Below are the maximum gap near the Fermi level and defect formation energy of 19 point defects in crystals that contain selenium. All values were calculated with PBE, using CP2K 2026.2.

```
crystal      crystal structure                                                      defect  max. gap near the Fermi level (eV)  defect formation energy (eV)
WSeS                         –                   Se-on-S antisite, sheet, cell of 36 atoms                                1.73                         0.462
Zn4SeS3                   P3m1                          S-on-Se antisite, cell of 32 atoms                                1.56                        -0.320
ZnCdSeS                   Pmm2                                 S vacancy, cell of 31 atoms                                1.40                         2.690
LiBiSe2                   R-3m                         Li-on-Bi antisite, cell of 28 atoms                                1.32                         0.288
Zn3Se2S                   P3m1                  Se vacancy (site 2 of 2), cell of 23 atoms                                1.26                         3.340
MgZnSeS                   P3m1                 Se vacancy (next to 4 Mg), cell of 47 atoms                                1.24                         3.619
Zn2SeS                   P-4m2                          Zn-on-S antisite, cell of 32 atoms                                1.21                         4.490
Ge2SeS                       –  Ge vacancy (next to 2 S and 1 Se), sheet, cell of 31 atoms                                1.19                         1.190
GaInCdSe4                  I-4                           Li interstitial, cell of 36 atoms                                1.09                        -0.942
MgCd4Se5                   R3m                  Se vacancy (site 3 of 5), cell of 29 atoms                                1.02                         2.689
ZnSe               zinc blende                           Se interstitial, cell of 33 atoms                                0.83                         2.493
HfSn2Se2S4                   –     Se-on-S antisite (site 3 of 4), sheet, cell of 27 atoms                                0.69                         0.122
Zn3CdTe2SeS                 Cm                         Se-on-Te antisite, cell of 32 atoms                                0.65                        -0.549
CdPbSeS                    R3m                                Se vacancy, cell of 27 atoms                                0.48                         1.950
GeSe2                        –                         Ge vacancy, sheet, cell of 35 atoms                                0.47                         1.662
Sc2TeSe2                     –           Se vacancy (6-fold site), sheet, cell of 34 atoms                                0.41                         3.949
Cd2TeSe                    R3m                  Te vacancy (site 2 of 2), cell of 31 atoms                                0.29                         2.284
Cd4TeSe2S                   Pm           Te-on-Se antisite (site 1 of 2), cell of 32 atoms                                0.27                         0.524
Zn5TeSeS3                  R3m            Se-on-S antisite (site 3 of 3), cell of 30 atoms                                0.26                         0.222
```

In this table, the defect formation energy and the maximum gap near the Fermi level show no clear relation. In the table, the Zn-on-S antisite in Zn2SeS has the highest defect formation energy, at 4.490 eV, and the Li interstitial in GaInCdSe4 has the lowest defect formation energy, at -0.942 eV.

The energies listed are those of neutral defects, where atoms are exchanged with the pure elements.